Minimum direct gaps of crystals of two elements

Tabulated are calculated minimum direct gaps (LDA, Elk 10.4.9) for 10 crystals of two elements. All crystal structures had been relaxed with PBE prior to these calculations. Mean atomic masses derive from the chemical formulas, not from the calculations.

```
crystal	structure	mean atomic mass (u)	minimum direct gap (eV)
TlCl	rock salt	119.9	2.279
CuI	wurtzite	95.2	0.957
CuI	zinc blende	95.2	0.884
BaO	rock salt	76.7	1.962
CuBr	zinc blende	71.7	0.242
CuCl	zinc blende	49.5	0.370
ZnO	zinc blende	40.7	0.570
CaS	zinc blende	36.1	3.502
NaCl	P6_3/mmc	29.2	4.355
Li3N	P6/mmm	8.7	1.367
```

No clear trend links the mean atomic mass to the minimum direct gap for these crystals. Crystals that contain copper (4 in total) average 0.613 eV in minimum direct gap, the others 2.339 eV. The minimum direct gap is not monotonic down the group (CuCl 0.370 eV, CuBr 0.242 eV, CuI (zinc blende) 0.884 eV).